Calculated maximum atomic spin moment and work function of films that contain nickel

We report here the maximum atomic spin moment and work function of 11 films that contain nickel, each calculated with PBE in the unnamed code.

```
crystal             crystal structure                     film  max. spin moment of an atom (μB)  work function (eV)
Fe2Ni9Pt(0001)                  P-3m1                   12.4 Å                              3.08               5.055
Al3CoNiPt(110)                   C2/m                   14.6 Å                              0.53               4.519
NiPdRh(0001)                        –  14 Å, Ni at the surface                              0.95               4.624
FeNi2(001)                     I4/mmm                   21.2 Å                              2.66               4.528
Ni2Cu3(10-11)                    R-3m                    6.5 Å                              0.60               4.608
FeNi4Pt2(11-20)                  R-3m                    6.6 Å                              3.11               4.699
Fe4Ni(110)                       I4/m                    9.0 Å                              2.93               4.025
Ni3Pt2(001)                      C2/m                    8.4 Å                              0.85               4.811
FeNi(010)                        Cmmm                   10.8 Å                              2.94               4.609
Mn3Ga2InNi6(10-10)              P-3m1                    7.2 Å                              3.74               4.400
Fe3Ni5Ru2(101)                      –  10 Å, Ru at the surface                              2.75               5.178
```

No clear relation between work function and maximum atomic spin moment is apparent in this table. At 3.74 μB, the maximum atomic spin moment of Mn3Ga2InNi6(10-10) is the largest in the table. That of Al3CoNiPt(110), 0.53 μB, is the smallest. Separating the 6 crystals that contain iron from the rest gives mean maximum atomic spin moments of 2.91 μB and 1.33 μB, respectively. For Al3CoNiPt(110) and FeNi2(001), the work function is nearly identical (4.519 eV, 4.528 eV), while the maximum atomic spin moment differs clearly (0.53 μB, 2.66 μB).